## Electron affinity and band gap for a set of films with (010) faces

The table lists the electron affinity and band gap of 15 films with (010) faces, calculated with r2SCAN in VASP.

```
crystal            crystal structure             film  electron affinity (eV)  band gap (eV)
PbO2(010)                       Pbcn            8.9 Å                    7.05           0.56
GeSnO4(010)                     Cmmm            6.6 Å                    6.12           1.92
Cu2SiSe3(010)                     Cc           11.6 Å                    4.81           0.48
In3SbAsP(010)                   Imm2            6.6 Å                    4.45           0.43
AlGaAsP(010)                      Cm           17.7 Å                    4.23           1.33
Al2GaInSbAs3(010)                 Cm           10.4 Å                    4.16           1.09
Sn2Te5(010)                     C2/m            4.3 Å                    3.90           1.19
SiGeN2O(010)                      Cc           11.3 Å                    3.90           2.93
AlIn2As3(010)                   Imm2           12.6 Å                    3.90           1.30
GeSnN2(010)                     Ima2           11.5 Å                    3.71           0.81
ZnCdHgTe3(010)                  Imm2            4.5 Å                    3.57           1.83
MgZn2CdS4(010)                    Cm            9.8 Å                    3.47           2.95
SiSn(010)                       Imm2  3.7 Å, H-capped                    3.24           1.90
Al2PN(010)                        Cm           10.4 Å                    2.98           2.88
RbK2Cl3(010)                    Immm            9.5 Å                    0.79           5.63
```

RbK2Cl3(010) has the largest band gap in the table, 5.63 eV. In3SbAsP(010) has the smallest band gap, 0.43 eV. Where the electron affinity is larger, the band gap tends to be smaller. The tendency does not hold for GeSnO4(010) against GeSnN2(010). With an electron affinity of 6.12 eV against 3.71 eV, GeSnO4(010) still has a band gap of 1.92 eV, which is larger than the 0.81 eV of GeSnN2(010).